## Table of point defects in crystals that contain oxygen with their gap between filled and empty levels and maximum atomic spin moment

For 9 point defects in crystals that contain oxygen, the table gives gap between filled and empty levels and maximum atomic spin moment. Everything in it was computed with TASK in VASP 6.6.1. The structures themselves come from an earlier relaxation with r2SCAN, not with the method used here.

| crystal | crystal structure | defect | gap between filled and empty levels (eV) | max. spin moment of an atom (μB) |
|---|---|---|---|---|
| SiO2 | P4_12_12 | 25% Au | 0.00 | 0.214 |
| MgAl2O4 | Cmcm | Na-doped, cell of 42 atoms | 0.00 | 0.282 |
| WO3 | P6/mmm | Sc-doped, cell of 24 atoms | 0.00 | 0.291 |
| LaVO4 | I4_1/amd | 25% W | 0.00 | 0.329 |
| Li3TaO4 | I-43m | Mg-doped, cell of 32 atoms | 0.38 | 0.380 |
| HfSiO4 | I4_1/amd | 16.7% Na | 0.00 | 0.461 |
| ZnMoO4 | P2/c | Ag-doped, cell of 24 atoms | 0.05 | 0.472 |
| LiO | P6_3/mmc | Fe-doped, cell of 72 atoms | 0.12 | 3.812 |
| Cu2O | Pn-3m | Cr-doped, cell of 24 atoms | 0.49 | 4.147 |

- The largest maximum atomic spin moment here belongs to Cr-doped Cu2O, at 4.147 μB. The smallest maximum atomic spin moment belongs to SiO2 with 25% Au, at 0.214 μB.
- There is a general tendency for the maximum atomic spin moment to be larger where the gap between filled and empty levels is larger, with some exceptions.
- It doesn't hold for Mg-doped Li3TaO4 and Ag-doped ZnMoO4. With 0.38 eV against 0.05 eV, Mg-doped Li3TaO4 has the larger gap between filled and empty levels of the two, yet its maximum atomic spin moment (0.380 μB) is smaller than that of Ag-doped ZnMoO4 (0.472 μB).